Table of degree of spin polarisation near the Fermi level, net spin moment per atom and density of states near the Fermi level for crystals that contain iron

The calculations used SCAN as implemented in GPAW. They were carried out for 7 crystals that contain iron. The table gives the resulting degree of spin polarisation near the Fermi level, net spin moment per atom and density of states near the Fermi level. The crystal structures had been relaxed with rev-vdW-DF2 before these calculations. The mean atomic mass was taken from the formula. The calculations do not affect it.

| crystal | degree of spin polarisation (%) | mean atomic mass (u) | net moment per atom (μB) | DOS within 0.2 eV of the Fermi level (states/eV per atom) |
|---|---|---|---|---|
| FeCl2 (R-3m) | 100.0 | 42 | 1.333 | 0.67 |
| FeBPN (P-6m2) | 49.8 | 28 | 0.929 | 0.45 |
| VFeS2F2 (Pmm2) | 6.6 | 35 | 0.738 | 0.59 |
| NbFeTe2S2 (P-6m2) | 14.1 | 78 | 0.470 | 0.62 |
| TaFeTe2S2 (P-6m2) | 21.2 | 93 | 0.448 | 0.79 |
| TaFeS4 (P-6m2) | 32.5 | 61 | 0.397 | 0.44 |
| FeSbTe2S2 (P-6m2) | 9.0 | 83 | 0.328 | 0.57 |

The table shows a tendency. A higher mean atomic mass usually comes with a smaller net spin moment per atom. FeCl2 does not fit this pattern when set beside FeBPN. Its mean atomic mass is higher, 42 u against 28 u. Its net spin moment per atom is larger, 1.333 μB against 0.929 μB.